For 12 films that contain selenium, the electron affinity and minimum direct gap were calculated with PBEsol+D3(BJ) using GPAW 26.7.0, and the results are given in the table. The calculations were carried out on structures that had already been relaxed with r2SCAN.

```
crystal           crystal structure    film  electron affinity (eV)  minimum direct gap (eV)
MgZnSe2(10-10)                 R-3m   7.7 Å                     4.6                    0.509
Cd2TeSe(100)                 P4/nmm   8.3 Å                     3.9                    0.907
Cd3Te2Se(010)                  Imm2  13.5 Å                     4.3                    1.074
ZnHgTeSe(11-20)                P3m1   8.6 Å                     4.4                    1.117
CdHgSeS(11-20)                 P3m1   8.5 Å                     4.5                    1.240
ZnCdSe2(11-20)                 P3m1  12.4 Å                     4.3                    1.380
Ga2SeS(100)                  Pmn2_1   9.3 Å                     4.1                    1.456
ZnSe(10-10)                wurtzite  13.8 Å                     4.1                    1.566
Zn2TeSe(11-20)                 P3m1   8.4 Å                     3.7                    1.897
ZnBeCdSe3(11-20)               P3m1   5.9 Å                     3.8                    1.996
Zn3SeS2(11-20)                 P3m1   5.8 Å                     3.7                    2.255
LiInSe2(010)                 Pna2_1   4.2 Å                     3.9                    2.295
```

The minimum direct gap is largest for LiInSe2(010) (2.295 eV) and smallest for MgZnSe2(10-10) (0.509 eV). An inverse relation between minimum direct gap and electron affinity is seen: the crystals with a larger minimum direct gap mostly show a smaller electron affinity. One deviation is seen for ZnCdSe2(11-20) compared with Cd2TeSe(100): the minimum direct gap is larger for ZnCdSe2(11-20) (1.380 eV) than for Cd2TeSe(100) (0.907 eV), whereas the electron affinity of ZnCdSe2(11-20) (4.3 eV) is larger than that of Cd2TeSe(100) (3.9 eV).